### Calculated volume per atom, formation energy and density of states near the Fermi level of crystals that contain tantalum

In the table, 15 crystals that contain tantalum appear with their volume per atom, formation energy and density of states near the Fermi level. Each value was calculated with PBEsol in VASP.

| crystal | structure | volume per atom (Å³) | formation energy (eV/atom) | DOS within 0.2 eV of the Fermi level (states/eV per atom) |
|---|---|---|---|---|
| SrCaTa2O6 | I-42m | 12.62 | −2.95 | 0.3 |
| Ti2TaNbSi4 | Pmm2 | 14.83 | −0.49 | 0.5 |
| TiTaGe2 | Pmm2 | 16.06 | −0.36 | 0.4 |
| HfTiTaN3 | Imm2 | 10.43 | −1.69 | 0.4 |
| HfTa2C3 | Immm | 11.32 | −0.82 | 0.3 |
| TaRuP2 | Pmm2 | 14.21 | −0.68 | 0.5 |
| TaInSe2 | P-6m2 | 23.01 | −0.66 | 0.4 |
| TaVP2 | Pmm2 | 14.27 | −0.93 | 0.2 |
| TaAl2 | fluorite | 19.92 | 0.60 | 1.1 |
| Ta2Mo | P-3m1 | 16.80 | −0.10 | 0.9 |
| TaWMoP3 | Cm | 14.63 | −0.74 | 0.5 |
| Ta3VC2 | P3m1 | 12.94 | −0.59 | 0.3 |
| TaNbSi | Fmmm | 15.90 | −0.62 | 0.6 |
| TaRu2Sn | Heusler | 15.77 | −0.26 | 1.1 |
| TaW3 | Ama2 | 16.27 | 0.05 | 0.6 |

As a rule, though not without exceptions, the crystals with the higher formation energy were also those with the larger volume per atom. This did not hold for TaRu2Sn and TaInSe2. Although the formation energy was higher for TaRu2Sn (−0.26 eV/atom) than for TaInSe2 (−0.66 eV/atom), the volume per atom of TaRu2Sn (15.77 Å³) was smaller than that of TaInSe2 (23.01 Å³). Likewise, Ta3VC2 did not follow the pattern. Its formation energy was −0.59 eV/atom, higher than the −0.74 eV/atom of TaWMoP3, while its volume per atom was 12.94 Å³ and thus smaller than the 14.63 Å³ found for TaWMoP3. Of all entries, TaAl2 had the highest formation energy (0.60 eV/atom) and SrCaTa2O6 the lowest formation energy (−2.95 eV/atom).